# Calculated band gap and effective electron mass of crystals that contain oxygen

We begin with a table of 11 crystals that contain oxygen and their band gap and effective electron mass. The values come from calculations with r2SCAN, carried out in VASP 6.6.1. The crystal structures were relaxed beforehand with PBE, a different method from the one used for these values. The mean atomic mass follows from the formula alone, so it is not among the calculated results.

| crystal | mean atomic mass (u) | band gap (eV) | electron mass (mₑ) |
|---|---|---|---|
| Rb3NbO8 (I-42m) | 40 | 3.276 | 2.5 |
| La2LuY3O9 (Cm) | 58 | 4.113 | 1.2 |
| Ti4SN4O (Cm) | 30 | 2.031 | 1.0 |
| ZrGeO3 (Amm2) | 42 | 2.814 | 0.6 |
| AlGaCu2O4 (Pnnm) | 36 | 1.635 | 0.6 |
| AlGaCu2O4 (P-3m1) | 36 | 1.514 | 0.5 |
| Ba2SrZr3O9 (Pmm2) | 52 | 3.679 | 0.5 |
| La2LuAlO6 (Pm) | 58 | 3.759 | 0.5 |
| TaNbAs2O10 (P4mm) | 42 | 3.731 | 0.5 |
| PbZrO3 (Amm2) | 69 | 3.097 | 0.4 |
| HfSiGeSnO8 (P2) | 44 | 2.954 | 0.3 |

Among the crystals in the table, La2LuY3O9 has the largest band gap (4.113 eV), and AlGaCu2O4 (P-3m1) has the smallest band gap (1.514 eV). Crystals with a larger band gap tend to have a higher mean atomic mass as well.

The tendency is not without exceptions. Compare TaNbAs2O10 with PbZrO3: the band gap of TaNbAs2O10, 3.731 eV, is larger than the 3.097 eV of PbZrO3, and yet the mean atomic mass of TaNbAs2O10, 42 u, is lower than that of PbZrO3, 69 u. If we take the 3 crystals that contain aluminium, their mean band gap is 2.303 eV. For the remaining crystals it is 3.212 eV. Although La2LuAlO6 and TaNbAs2O10 differ little in band gap (3.759 eV against 3.731 eV), their mean atomic masses are clearly apart: 58 u against 42 u.